We calculated change in volume per atom and distance to the site's neighbours for 16 point defects in crystals that contain germanium with r2SCAN. The unnamed code was used for all runs. The results are listed below.

| crystal | crystal structure | defect | change in volume (%) | mean distance to neighbours (Å) |
|---|---|---|---|---|
| Ni7PdSi4Ge4 | Pm | 25% Pb | 5.10 | 2.68 |
| Mo5Ge3 | I4/mcm | 16.7% In | 3.29 | 2.75 |
| Si4GeSn3 | P2 | 6.25% Bi | 2.81 | 2.80 |
| Sc2Ge2Te4Se | Cm | Sn-doped, cell of 36 atoms | 2.01 | 3.09 |
| Si2GeSn | P-4m2 | 25% Al | 1.97 | 2.59 |
| Co2Ni2Si7Ge | Fmm2 | As-doped, cell of 24 atoms | 1.71 | 2.34 |
| Si3Ge2C | Cm | 25% B | 0.85 | 2.07 |
| Co2NiPdGe4 | Pm | 12.5% Cu | 0.43 | 2.45 |
| TiNbGe4 | F222 | 25% Ta | 0.32 | 2.81 |
| Si5Ge7Sn2 | R3m | Ga-doped, cell of 42 atoms | 0.11 | 2.45 |
| Ti2Ta2Si3Ge | Pm | Ga-doped, cell of 32 atoms | -0.03 | 2.72 |
| FeCo2Ge | Heusler | Ga-doped, cell of 32 atoms | -0.33 | 2.48 |
| Si15Ge | Cm | P-doped, cell of 48 atoms | -0.36 | 2.39 |
| Si9Ge | R3m | P-doped, cell of 40 atoms | -0.62 | 2.35 |
| Sc5Ge3 | P6_3/mcm | Ti-doped, cell of 32 atoms | -1.18 | 2.82 |
| PdGe | Pnma | 25% Si | -2.09 | 2.62 |

No clear link between the distance to the site's neighbours and the change in volume per atom is seen here. Mean change in volume per atom: 2.41 % for the 3 crystals that contain nickel, 0.52 % for the rest. Ni7PdSi4Ge4 with 25% Pb and Ga-doped Ti2Ta2Si3Ge are close in distance to the site's neighbours (2.68 Å, 2.72 Å) but not in change in volume per atom (5.10 %, -0.03 %). Ni7PdSi4Ge4 with 25% Pb and PdGe with 25% Si mark the two ends of the change in volume per atom range. The value is 5.10 % for Ni7PdSi4Ge4 with 25% Pb and -2.09 % for PdGe with 25% Si.